### Computed density of states near the Fermi level and Fermi velocity of crystals of space group P3m1

The density of states near the Fermi level and Fermi velocity shown here for 9 crystals of space group P3m1 come from r2SCAN calculations run in the unnamed plane-wave code. All calculations start from structures relaxed with PBE. The column for mean atomic mass is derived from the formula alone.

```json
[
  {"crystal": "CuAuSnBi", "mean atomic mass (u)": 147.05, "DOS within 0.2 eV of the Fermi level (states/eV per atom)": 0.42, "mean Fermi velocity (×10⁵ m/s)": 8.253},
  {"crystal": "PtTeSe", "mean atomic mass (u)": 133.88, "DOS within 0.2 eV of the Fermi level (states/eV per atom)": 0.28, "mean Fermi velocity (×10⁵ m/s)": 4.777},
  {"crystal": "CoNiPt", "mean atomic mass (u)": 104.24, "DOS within 0.2 eV of the Fermi level (states/eV per atom)": 1.02, "mean Fermi velocity (×10⁵ m/s)": 3.696},
  {"crystal": "FeCuTeO", "mean atomic mass (u)": 65.75, "DOS within 0.2 eV of the Fermi level (states/eV per atom)": 0.51, "mean Fermi velocity (×10⁵ m/s)": 3.242},
  {"crystal": "FeCoNi", "mean atomic mass (u)": 57.82, "DOS within 0.2 eV of the Fermi level (states/eV per atom)": 0.95, "mean Fermi velocity (×10⁵ m/s)": 3.070},
  {"crystal": "FeCuSeO", "mean atomic mass (u)": 53.59, "DOS within 0.2 eV of the Fermi level (states/eV per atom)": 0.46, "mean Fermi velocity (×10⁵ m/s)": 2.508},
  {"crystal": "InCuO2", "mean atomic mass (u)": 52.59, "DOS within 0.2 eV of the Fermi level (states/eV per atom)": 0.43, "mean Fermi velocity (×10⁵ m/s)": 1.904},
  {"crystal": "FeCuSO", "mean atomic mass (u)": 41.86, "DOS within 0.2 eV of the Fermi level (states/eV per atom)": 0.49, "mean Fermi velocity (×10⁵ m/s)": 1.996},
  {"crystal": "GaCuO2", "mean atomic mass (u)": 41.32, "DOS within 0.2 eV of the Fermi level (states/eV per atom)": 0.33, "mean Fermi velocity (×10⁵ m/s)": 1.742}
]
```

Where the Fermi velocity is higher, the mean atomic mass tends to be higher too. Against the tendency, FeCuSO has a higher Fermi velocity than InCuO2 (1.996 ×10⁵ m/s against 1.904 ×10⁵ m/s) and still a mean atomic mass that is lower, 41.86 u against 52.59 u. Of all entries, CuAuSnBi has the highest Fermi velocity, at 8.253 ×10⁵ m/s, and GaCuO2 the lowest, at 1.742 ×10⁵ m/s.

These results do not establish that all of the crystals can be made, and some exist only on paper.